The table below lists the substitution energy, distance to the site's neighbours and change in volume per atom of 9 point defects in crystals that contain aluminium, calculated with MACE-MPA-0+D3(BJ) in MACE 0.3.16.

```
crystal,crystal structure,defect,substitution energy (eV),mean distance to neighbours (Å),change in volume (%)
AlGaInN3,Cm,"Cd-doped, cell of 36 atoms",1.47,2.1835,0.3
YScAlN3,P3m1,"S-doped, cell of 24 atoms",0.96,2.4586,4.1
ScAlGaN3,P3m1,"Cd-doped, cell of 36 atoms",2.63,2.2243,2.4
AlGa3In2SbAs5,Cm,"Ge-doped, cell of 36 atoms",0.31,2.5403,-1.3
AlGaO3,R3,"Zn-doped, cell of 40 atoms",4.91,2.1702,0.3
AlGa2AsP2,P3m1,"Si-doped, cell of 24 atoms",1.19,2.3648,-0.1
Al2Ga2P3N,C2,"Ge-doped, cell of 32 atoms",2.58,2.3913,4.3
Al2GaIn2As5,R3m,"Se-doped, cell of 30 atoms",-0.37,2.6538,-0.2
Al4Se3S,P3m1,"Cd-doped, +3% biaxial strain in the (0001) plane, cell of 32 atoms",0.93,2.6351,1.2
```

The largest distance to the site's neighbours in the table was found for Se-doped Al2GaIn2As5, at 2.6538 Å. The smallest distance to the site's neighbours was that of Zn-doped AlGaO3, at 2.1702 Å. In most cases, the crystals with the higher substitution energy showed the smaller distance to the site's neighbours. An exception to this was found in Cd-doped ScAlGaN3 compared with Cd-doped AlGaInN3: 2.63 eV against 1.47 eV for the substitution energy, which is higher for Cd-doped ScAlGaN3, but 2.2243 Å against 2.1835 Å for the distance to the site's neighbours, which is larger for Cd-doped ScAlGaN3. We split the table into the 3 crystals that contain arsenic and the rest. Their mean distances to the site's neighbours were 2.5196 Å and 2.3438 Å. All defects were treated as neutral. Their energies refer to atoms exchanged with the pure elements.